Calculated ionisation energy and mean nearest-neighbour distance of films with (110) faces

Listed below are 12 films with (110) faces with their ionisation energy and mean nearest-neighbour distance. These are calculated values, obtained with LDA in VASP.

| crystal | crystal structure | film | ionisation energy (eV) | mean nearest-neighbour distance (Å) |
|---|---|---|---|---|
| InSb(110) | zinc blende | 6.8 Å | 4.8 | 2.799 |
| CdTe(110) | zinc blende | 6.8 Å | 5.4 | 2.743 |
| Mg2Ge(110) | antifluorite | 13.5 Å | 4.0 | 2.701 |
| AgInTe2(110) | I-42d | 9.0 Å | 5.3 | 2.695 |
| GaSb(110) | zinc blende | 8.6 Å | 4.7 | 2.614 |
| ZnTe(110) | zinc blende | 4.2 Å | 5.5 | 2.531 |
| AlAs(110) | zinc blende | 8.1 Å | 5.6 | 2.422 |
| AlP(110) | zinc blende | 7.8 Å | 5.9 | 2.322 |
| SrO(110) | rock salt | 3.6 Å | 3.5 | 2.273 |
| GaN(110) | – | 8 Å, Ga at the surface | 6.0 | 1.884 |
| SiO2(110) | rutile | 5.9 Å | 8.4 | 1.694 |
| BN(110) | zinc blende | 16.7 Å | 7.0 | 1.529 |

The mean nearest-neighbour distance is largest for InSb(110) and smallest for BN(110), at 2.799 Å and 1.529 Å. Crystals with a larger mean nearest-neighbour distance tend, on the whole, to have a lower ionisation energy. An exception can be seen in CdTe(110), whose mean nearest-neighbour distance (2.743 Å) is larger than that of SrO(110) (2.273 Å), while its ionisation energy (5.4 eV) is higher than that of SrO(110) (3.5 eV).